For 10 films that contain gallium, we calculated the band gap and surface energy with PBEsol, running VASP. Here is what came out.

| crystal | crystal structure | film | band gap (eV) | surface energy (J/m²) |
|---|---|---|---|---|
| GaBi(001) | P4/nmm | 9.4 Å | 0.000 | 0.3 |
| GaInS3(010) | Cc | 6.7 Å | 1.650 | 0.4 |
| AlGa2SbAs2(100) | Imm2 | 4.1 Å | 0.983 | 0.6 |
| GaInSeS(100) | Pmn2_1 | 5.8 Å | 0.616 | 0.6 |
| AlGa4AsP4(100) | Imm2 | 7.8 Å | 1.068 | 0.8 |
| SrLaGaO4(100) | I4mm | 7.7 Å | 2.823 | 1.1 |
| YGa3(0001) | P6_3/mmc | 6.8 Å | 0.000 | 1.1 |
| TaGaO4(010) | P2/c | 16.7 Å | 3.253 | 1.4 |
| Ga2CO(11-20) | R3m | 4.9 Å | 0.000 | 1.4 |
| TiGa(110) | P4/mmm | 15.7 Å | 0.000 | 1.7 |

The surface energy ranges from 0.3 J/m² for GaBi(001) up to 1.7 J/m² for TiGa(110). Across these crystals, the surface energy does not follow the band gap in any obvious direction. The 3 crystals that contain oxygen have a mean surface energy of 1.3 J/m², compared with 0.8 J/m² for the rest.